**Crystals of space group P-6m2 that contain sulfur, calculated formation energy and elastic constant C11**

For 13 crystals of space group P-6m2 that contain sulfur, the formation energy and elastic constant C11 were calculated with PET-OMat-S+D3(BJ) in UPET 0.3.1. The values are given below.

<table>
<tr><th>crystal</th><th>formation energy (eV/atom)</th><th>C11 (GPa)</th></tr>
<tr><td>GaTlSeS</td><td>−0.35</td><td>70.1</td></tr>
<tr><td>GaTlS2</td><td>−0.41</td><td>77.9</td></tr>
<tr><td>Ga2TeS</td><td>−0.45</td><td>82.5</td></tr>
<tr><td>WMoTe2S2</td><td>−0.48</td><td>176.5</td></tr>
<tr><td>GaInSeS</td><td>−0.55</td><td>78.8</td></tr>
<tr><td>Al2SeS</td><td>−0.77</td><td>97.4</td></tr>
<tr><td>WMoSe2S2</td><td>−0.78</td><td>202.9</td></tr>
<tr><td>WMo3Se2S6</td><td>−0.89</td><td>208.6</td></tr>
<tr><td>WMo3S8</td><td>−1.00</td><td>217.7</td></tr>
<tr><td>La2Se2S</td><td>−1.81</td><td>76.3</td></tr>
<tr><td>Ba3Se2S</td><td>−2.07</td><td>60.2</td></tr>
<tr><td>Ca3Se2S</td><td>−2.10</td><td>94.9</td></tr>
<tr><td>Sr3Se2S</td><td>−2.12</td><td>75.8</td></tr>
</table>

Of all entries, the elastic constant C11 is highest for WMo3S8, at 217.7 GPa, and lowest for Ba3Se2S, at 60.2 GPa. The formation energy is of no clear help in judging the elastic constant C11 for these crystals. Al2SeS and WMoSe2S2 have nearly the same formation energy (−0.77 eV/atom and −0.78 eV/atom) but clearly different elastic constants C11 (97.4 GPa and 202.9 GPa). In the series Ca3Se2S 94.9 GPa, Sr3Se2S 75.8 GPa, Ba3Se2S 60.2 GPa, one element is replaced by the next one down its group, and the elastic constant C11 falls at each step.